# Crystals that contain tin: net spin moment per atom and degree of spin polarisation near the Fermi level

The following 7 crystals that contain tin are listed with their net spin moment per atom and degree of spin polarisation near the Fermi level, as calculated in VASP with r2SCAN. Before these calculations, all structures had been relaxed with PBE+D3(BJ).

| crystal | structure | net moment per atom (μB) | degree of spin polarisation (%) |
|---|---|---|---|
| VSn2S6 | P-3m1 | 0.1 | 91.74 |
| VSn2Se3S3 | P3m1 | 0.1 | 77.98 |
| VSnS4 | P2/m | 0.2 | 73.90 |
| VSnSe4 | P2/m | 0.2 | 56.64 |
| TaVSnS6 | P312 | 0.2 | 43.92 |
| VSnSe4 | C2/m | 0.2 | 49.95 |
| VSnSe4 | P-3m1 | 0.2 | 71.25 |

Crystals with a larger net spin moment per atom mostly have a lower degree of spin polarisation near the Fermi level. VSn2S6 has the highest degree of spin polarisation near the Fermi level in the table (91.74 %), TaVSnS6 the lowest (43.92 %).